Poisson's ratio, elastic constant C11 and elastic constant C12 across crystals of four elements

I ran r2SCAN calculations in the unnamed code for 14 crystals of four elements, and the table collects their Poisson's ratio, elastic constant C11 and elastic constant C12.

| crystal | Poisson's ratio | C11 (GPa) | C12 (GPa) |
|---|---|---|---|
| AlGaIn2O6 (P-6m2) | 0.3059 | 308 | 160.45 |
| ZnAlGaSe4 (I-4) | 0.2447 | 65 | 30.38 |
| GaCd2CuS4 (I-42m) | 0.3451 | 87 | 58.60 |
| Nb2VCN2 (P-6m2) | 0.2445 | 551 | 200.37 |
| ZnCu2GeSe4 (I-42m) | 0.3072 | 93 | 55.32 |
| GaInAg2Se4 (I-4) | 0.3707 | 69 | 47.67 |
| Al2InSbAs2 (P3m1) | 0.2661 | 108 | 36.40 |
| AlGaAg2O4 (R-3m) | 0.3515 | 285 | 93.53 |
| Al5AgWMo (P4/mmm) | 0.2382 | 255 | 150.34 |
| ZrHf2TiN4 (I-4m2) | 0.2413 | 584 | 122.17 |
| La4CdS6O (P6_3mc) | 0.3134 | 116 | 56.75 |
| TiTa3Al2C2 (P3m1) | 0.2222 | 361 | 118.53 |
| ZrHfGe2O8 (I-4) | 0.3103 | 432 | 181.45 |
| CuPtIrRu (P4mm) | 0.2763 | 534 | 123.12 |

Elastic constant C12 ranges from 30.38 GPa for ZnAlGaSe4 up to 200.37 GPa for Nb2VCN2. I see a general tendency for a higher elastic constant C11 to go with a higher elastic constant C12. ZrHf2TiN4 does not fit the trend. Compared with AlGaIn2O6, its elastic constant C11 is higher (584 GPa against 308 GPa), while its elastic constant C12 is lower (122.17 GPa against 160.45 GPa). Averaged over the 3 crystals that contain selenium, the elastic constant C12 is 44.46 GPa, against 118.34 GPa for the rest.